**Table of elastic constant C33, longitudinal speed of sound and mean nearest-neighbour distance: crystals of space group I-4m2**

This table holds elastic constant C33, longitudinal speed of sound and mean nearest-neighbour distance of 16 crystals of space group I-4m2. Each value is a PBE result from the unnamed code.

| crystal | C33 (GPa) | longitudinal speed of sound (km/s) | mean nearest-neighbour distance (Å) |
|---|---|---|---|
| GaIn4Bi5 | 43 | 2.7 | 2.922 |
| In3As2P | 75 | 4.1 | 2.636 |
| Cd2HgSe2S | 57 | 3.4 | 2.636 |
| In3AsP2 | 79 | 4.4 | 2.603 |
| MgCd2Se2S | 59 | 3.9 | 2.587 |
| Ga3BiAs2 | 77 | 3.8 | 2.562 |
| Ga3SbAs2 | 87 | 4.4 | 2.538 |
| GaIn4P5 | 94 | 4.9 | 2.529 |
| AlGa2As3 | 101 | 5.1 | 2.483 |
| Si4Ge5Sn | 117 | 5.6 | 2.458 |
| Ga3As2P | 108 | 5.1 | 2.443 |
| BeCd2Se2S | 86 | 4.2 | 2.432 |
| Zn3TeS2 | 80 | 4.5 | 2.432 |
| WMoC | 484 | 6.4 | 2.083 |
| LuNbGe2O8 | 415 | 6.8 | 1.833 |
| LuNbSi2O8 | 448 | 7.6 | 1.727 |

The elastic constant C33 ranges from 43 GPa for GaIn4Bi5 to 484 GPa for WMoC. Crystals with a higher longitudinal speed of sound mostly have a higher elastic constant C33 as well. In3AsP2 and BeCd2Se2S go against this. In3AsP2 has the higher longitudinal speed of sound (4.4 km/s against 4.2 km/s), yet its elastic constant C33 is lower: 79 GPa against 86 GPa.